The table lists the volume per atom and minimum optical phonon frequency of 15 crystals that contain arsenic. All values were calculated with MACE-MPA-0 in MACE 0.3.16.

```
crystal     structure  volume per atom (Å³)  min. optical phonon at Γ (cm⁻¹)
FeAs        NiAs type                 14.26                            92.30
ScRh6AsP3         P-6                 14.55                            54.06
B6As3P2N         P3m1                 12.09                          -220.16
B4As2PN           R3m                 11.52                           104.11
Al4SbAsP2       P-42m                 23.24                            88.62
Li5MoAs2N      P4/mmm                 13.91                          -162.31
AlGa3Bi3As       Pmm2                 30.37                            36.75
Al4Sb2AsN         R3m                 22.76                            45.23
AlGa2AsP4       P-4m2                 21.77                           -38.18
Y4BiAsO4         C2/m                 19.54                            25.31
AlB3As2N2        P3m1                 11.41                            76.22
Na3As           Fm-3m                 22.59                            94.32
LiZr2AsO6      P4/mmm                 14.12                          -310.48
In6AsP5          P3m1                 27.17                            31.77
La3PbAs3S       P-6m2                 33.36                           -26.44
```

Of all entries, B4As2PN has the highest minimum optical phonon frequency (104.11 cm⁻¹) and LiZr2AsO6 the lowest minimum optical phonon frequency (-310.48 cm⁻¹). The volume per atom and the minimum optical phonon frequency show no clear relation in this table. The volume per atom of FeAs (14.26 Å³) is close to that of LiZr2AsO6 (14.12 Å³). Their minimum optical phonon frequency, however, differs clearly, at 92.30 cm⁻¹ against -310.48 cm⁻¹.

Read any negative entry as an imaginary frequency. A mode like that tells us this form of the structure is not stable. These calculations do not show whether all of these crystals can be made. Some of them exist only on paper.